Films that contain gold, calculated work function, density of states near the Fermi level and mean nearest-neighbour distance

The following work function, density of states near the Fermi level and mean nearest-neighbour distance of 12 films that contain gold come from calculations I ran in the unnamed code with PBEsol.

| crystal | crystal structure | film | work function (eV) | DOS within 0.2 eV of the Fermi level (states/eV per atom) | mean nearest-neighbour distance (Å) |
|---|---|---|---|---|---|
| Ta8Au(001) | I4/mmm | 3.4 Å | 4.0 | 1.44 | 2.629 |
| TiAu(110) | Pmma | 4.9 Å | 4.7 | 1.31 | 2.613 |
| AuPt(11-20) | WC type | 5.6 Å | 5.3 | 0.92 | 2.609 |
| AuO(001) | C2/c | 10.2 Å | 5.9 | 0.75 | 1.972 |
| Li2Mg4CoAu(11-20) | R-3m | 9.0 Å | 3.9 | 0.57 | 2.663 |
| CoCu2Au3Sn6(10-10) | P-3m1 | 10.8 Å | 4.3 | 0.54 | 2.611 |
| Tl2Au(101) | I4/mcm | 4.4 Å | 3.8 | 0.48 | 2.788 |
| CoAuSi2(100) | Pmn2_1 | 5.2 Å | 4.6 | 0.48 | 2.259 |
| CuAuSn2(10-10) | P-3m1 | 11.0 Å | 4.4 | 0.44 | 2.643 |
| LiGaAu(110) | half-Heusler | 19.1 Å | 3.5 | 0.39 | 2.563 |
| Ga4In2Cu3Au9(110) | – | 8 Å, Ga at the surface | 4.8 | 0.36 | 2.711 |
| Ag3Au2(0001) | – | 12 Å, Ag at the surface | 4.7 | 0.28 | 2.865 |

The work function and the mean nearest-neighbour distance do not follow each other in any clear way here.